For 12 crystals of space group R3m, the Fermi velocity and mean nearest-neighbour distance were calculated with PBEsol using VASP, and the results are collected below. The column for the mean atomic mass is taken from the formula rather than from the calculations.

```
crystal   mean Fermi velocity (×10⁵ m/s)  mean nearest-neighbour distance (Å)  mean atomic mass (u)
CdPbSbP                            4.457                                 2.64                118.09
TaWSiC                             4.288                                 2.26                101.22
CdSnAs2                            4.038                                 2.60                 95.24
InAuP2                             6.219                                 2.43                 93.43
Co2NiPt                            3.250                                 2.46                 92.91
CuRuTeSe                           4.184                                 2.55                 92.80
CoAgBr2                            1.609                                 2.44                 81.65
HfMoSiC                            3.713                                 2.28                 78.63
CdRuP2                             3.693                                 2.30                 68.86
TiMoSiC                            3.569                                 2.23                 45.98
ScNbCS                             3.240                                 2.31                 45.48
Zn2NF                              2.616                                 1.96                 40.94
```

The Fermi velocity ranges from 1.609 ×10⁵ m/s for CoAgBr2 up to 6.219 ×10⁵ m/s for InAuP2. In general, where the Fermi velocity is higher, the mean atomic mass is higher too, with some exceptions. HfMoSiC and Co2NiPt go against this: HfMoSiC has a Fermi velocity of 3.713 ×10⁵ m/s and Co2NiPt one of 3.250 ×10⁵ m/s, but the mean atomic mass is 78.63 u for HfMoSiC and 92.91 u for Co2NiPt, so that of HfMoSiC is lower. Splitting the table helps here: 3 crystals contain phosphorus, with a mean Fermi velocity of 4.790 ×10⁵ m/s, against 3.390 ×10⁵ m/s for the others. Whether all of these crystals can be made is not something these calculations show. A few of them exist only on paper.